## Results for films with (010) faces: surface energy, work function and mean nearest-neighbour distance

With PBEsol in the unnamed code, the surface energy, work function and mean nearest-neighbour distance were calculated for 10 films with (010) faces, and the table collects the results.

| crystal | crystal structure | film | surface energy (J/m²) | work function (eV) | mean nearest-neighbour distance (Å) |
|---|---|---|---|---|---|
| AgAu3(010) | C2/m | 8.6 Å | 1.214 | 4.9 | 2.7954 |
| Ni2Pd4Si3(010) | Amm2 | 21.2 Å | 2.143 | 4.8 | 2.3494 |
| VCoSi(010) | Pnma | 3.5 Å | 2.801 | 4.7 | 2.2118 |
| MnCoP(010) | Pnma | 5.1 Å | 2.530 | 4.7 | 2.2096 |
| CoNiSiGe(010) | Pmc2_1 | 11.6 Å | 2.401 | 4.4 | 2.2568 |
| InBi(010) | Immm | 15.5 Å | 0.406 | 4.1 | 3.0516 |
| ScZrGa2Ge2(010) | Amm2 | 7.7 Å | 1.362 | 4.1 | 2.7338 |
| HfTiN(010) | Cmmm | 15.0 Å | 2.851 | 3.6 | 2.1153 |
| ThReB4(010) | Cmmm | 14.3 Å | 2.574 | 3.2 | 2.0160 |
| HfTi2CN2(010) | Imm2 | 8.7 Å | 1.598 | 3.1 | 2.0771 |

As a tendency, crystals whose surface energy is higher have a smaller mean nearest-neighbour distance. A counterexample is VCoSi(010), whose surface energy of 2.801 J/m² is higher than the 1.598 J/m² of HfTi2CN2(010), while its mean nearest-neighbour distance, 2.2118 Å, is larger than the 2.0771 Å found for HfTi2CN2(010). The mean nearest-neighbour distance ranges from 2.0160 Å for ThReB4(010) to 3.0516 Å for InBi(010).